The following table gives the distance to the site's neighbours, change in volume per atom and maximum gap near the Fermi level of 12 point defects in crystals that contain zinc. Every value in it was calculated with HSE06 in the unnamed plane-wave code.

```
crystal,crystal structure,defect,mean distance to neighbours (Å),change in volume (%),max. gap near the Fermi level (eV)
Sr2ZnBiP,P2_1/m,"Sb-doped, cell of 30 atoms",2.6726,-0.5,0.9
Zn3Cd2Se4S,R3m,"Ga-doped, cell of 40 atoms",2.4302,-0.2,1.3
ZnCdSi2P4,I-4,"Hg-doped, cell of 40 atoms",2.5243,-0.1,2.1
Sr2ZnSb2,Ibam,"Te-doped, cell of 30 atoms",2.9386,0.1,0.4
Zn2Sn2Sb3As,C2,"Bi-doped, cell of 32 atoms",2.8197,0.4,0.3
Zn3N2,Ia-3,"Ga-doped, cell of 40 atoms",1.9968,0.8,0.7
ZnGeSb2,I-42d,"Al-doped, cell of 32 atoms",2.6879,1.1,0.4
ZnWO4,P2/c,"Hf-doped, cell of 24 atoms",2.0877,1.2,4.4
ZnGeO3,R3c,"Cd-doped, cell of 40 atoms",2.1074,1.3,3.6
Zn4BeTe2Se3,Imm2,"Ga-doped, cell of 30 atoms",2.6580,1.3,1.5
ZnSnP2,I-42d,10% Te,2.8110,2.5,1.1
InGaZnO4,R3m,"Sn-doped, cell of 28 atoms",2.2191,3.9,1.8
```

If I compare two crystals from the table, the one with the larger distance to the site's neighbours more often than not has the smaller maximum gap near the Fermi level. Not every pair fits. For Hg-doped ZnCdSi2P4 and Ga-doped Zn3N2 the distance to the site's neighbours is 2.5243 Å and 1.9968 Å, the maximum gap near the Fermi level 2.1 eV and 0.7 eV, so Hg-doped ZnCdSi2P4 has the larger maximum gap near the Fermi level in spite of its larger distance to the site's neighbours. If we sort the table by distance to the site's neighbours, Ga-doped Zn3N2 comes at one end with 1.9968 Å and Te-doped Sr2ZnSb2 at the other with 2.9386 Å. Of the crystals in the table, 3 contain oxygen. Their mean distance to the site's neighbours is 2.1381 Å, against 2.6155 Å for the remaining ones.